# Fermi velocity and density of states near the Fermi level of crystals of two elements

This table lists 15 crystals of two elements with their Fermi velocity and density of states near the Fermi level. All values were calculated with rSCAN in VASP. Before these calculations, the crystal structures had been relaxed with PBEsol.

```
crystal,structure,mean Fermi velocity (×10⁵ m/s),DOS within 0.2 eV of the Fermi level (states/eV per atom)
TiCo,WC type,2.3,1.3
PdSi,I-4m2,7.0,0.5
Ru2Mo,CdI2 type,4.1,0.9
Ta2Mo,CdI2 type,4.7,0.9
CoRh,WC type,4.6,0.8
In2Au,antifluorite,12.1,0.3
CoRh,R-3m,4.2,1.1
CoRh,P3m1,3.2,1.2
NbW,CsCl type,8.4,0.6
NbW,Cmmm,7.7,0.6
Ti3Cu,Cu3Au type,1.7,1.6
NbP,rock salt,7.5,0.7
AgMo,Cmmm,5.7,0.7
AlAg,R-3m,10.6,0.3
SnPb,P2/c,10.1,0.5
```

For the crystals that contain cobalt, 4 in number, the mean density of states near the Fermi level is 1.1 states/eV per atom. The rest come to 0.7 states/eV per atom. Across the table, a lower density of states near the Fermi level is mostly found in crystals whose Fermi velocity is higher. Against this tendency, NbW (CsCl type) has a higher Fermi velocity than PdSi (8.4 ×10⁵ m/s against 7.0 ×10⁵ m/s) but a higher density of states near the Fermi level (0.6 states/eV per atom against 0.5 states/eV per atom).